**A table of density and mean nearest-neighbour distance for crystals of four elements**

Below are calculated values of the density and mean nearest-neighbour distance for 17 crystals of four elements, obtained with r2SCAN in the unnamed plane-wave code.

| crystal | structure | density (g/cm³) | mean nearest-neighbour distance (Å) |
|---|---|---|---|
| TiAlMoC | P-3m1 | 5.63 | 2.27 |
| AlGa2Bi2N5 | I-4m2 | 7.55 | 2.04 |
| Ga2InAuSb4 | Pmm2 | 6.42 | 2.68 |
| Zr2Ge2SO | P4mm | 6.43 | 2.53 |
| Ge2Sn2TeO | P4mm | 6.53 | 2.71 |
| BaSrTi2O6 | I4mm | 5.55 | 2.08 |
| TiNbAl12W2 | I4/mmm | 5.68 | 2.69 |
| Ba2TiRuO6 | Fm-3m | 6.76 | 2.16 |
| Sr2MgReS6 | Fm-3m | 4.35 | 2.56 |
| Y2Pt2GeSn | P-4m2 | 9.09 | 2.82 |
| NiPtSiGe | P2_1 | 10.30 | 2.37 |
| InAgHg2Te4 | I-42m | 6.77 | 2.81 |
| Li2HfWO6 | P4/m | 6.80 | 2.02 |
| Mg2Cd2Te3Se | Pmmm | 5.86 | 2.90 |
| CaZrAg2Pb2 | P-62m | 8.85 | 2.94 |
| MgCdSeS | Cm | 4.00 | 2.52 |
| ZrHfTiN3 | C2/c | 8.93 | 2.19 |

The mean nearest-neighbour distance does not follow the density in any evident way here. Although the density is almost identical for Ba2TiRuO6 (6.76 g/cm³) and InAgHg2Te4 (6.77 g/cm³), the mean nearest-neighbour distance is 2.16 Å for the former and 2.81 Å for the latter. Across the table, the mean nearest-neighbour distance ranges from 2.02 Å for Li2HfWO6 to 2.94 Å for CaZrAg2Pb2.